Bulk modulus, formation energy and Young's modulus for a set of crystals of space group P6_3/mmc

The data set covers 6 crystals of space group P6_3/mmc. For each of them it gives the bulk modulus, formation energy and Young's modulus, calculated with PBE using VASP 6.6.1.

| crystal | bulk modulus (GPa) | formation energy (eV/atom) | Young's modulus (GPa) |
|---|---|---|---|
| LiAlC | 72.2 | 0.024 | 118 |
| LiBeSb | 38.3 | −0.173 | 62 |
| K3P | 14.1 | −0.224 | 16 |
| AlAuS2 | 78.1 | −0.728 | 83 |
| TiAs | 118.7 | −0.924 | 179 |
| MgO | 126.5 | −2.694 | 162 |

As a tendency, bulk modulus drops as formation energy grows. Entries with a higher formation energy generally show a lower bulk modulus. Not every pair follows this. LiAlC has a higher formation energy than K3P, 0.024 eV/atom against −0.224 eV/atom, yet its bulk modulus is higher: 72.2 GPa against 14.1 GPa. The highest formation energy in the table belongs to LiAlC, at 0.024 eV/atom, and the lowest to MgO, at −2.694 eV/atom.